### Crystals that contain lanthanum: elastic constant C13 and longitudinal speed of sound

For 8 crystals that contain lanthanum I have put together the elastic constant C13 and longitudinal speed of sound below. None of these numbers are measured. They come from SevenNet-0+D3(BJ) calculations run in SevenNet 0.13.0.

```json
[
  {"crystal": "LaZnSbO (P4/nmm)", "C13 (GPa)": 46.9, "longitudinal speed of sound (km/s)": 3.64},
  {"crystal": "LaZnPO (P4/nmm)", "C13 (GPa)": 54.4, "longitudinal speed of sound (km/s)": 4.67},
  {"crystal": "LaGa2BiO6 (R3)", "C13 (GPa)": 77.6, "longitudinal speed of sound (km/s)": 5.30},
  {"crystal": "LaNdO3 (P3m1)", "C13 (GPa)": 84.0, "longitudinal speed of sound (km/s)": 4.87},
  {"crystal": "LaYAlGaO6 (R3)", "C13 (GPa)": 87.5, "longitudinal speed of sound (km/s)": 6.34},
  {"crystal": "KLaSn2O6 (P4/mmm)", "C13 (GPa)": 89.4, "longitudinal speed of sound (km/s)": 6.23},
  {"crystal": "LaY2ScO6 (R3)", "C13 (GPa)": 96.2, "longitudinal speed of sound (km/s)": 6.32},
  {"crystal": "KLaZr2O6 (P4/mmm)", "C13 (GPa)": 102.7, "longitudinal speed of sound (km/s)": 7.13}
]
```

There is a tendency for a higher longitudinal speed of sound to go with a higher elastic constant C13. It is a tendency, not a strict rule. Compare LaGa2BiO6 with LaNdO3: the longitudinal speed of sound is 5.30 km/s for LaGa2BiO6 and 4.87 km/s for LaNdO3, so LaGa2BiO6 has the higher longitudinal speed of sound. Even so, its elastic constant C13 of 77.6 GPa is lower than the 84.0 GPa of LaNdO3. The longitudinal speed of sound is highest for KLaZr2O6 (7.13 km/s) and lowest for LaZnSbO (3.64 km/s).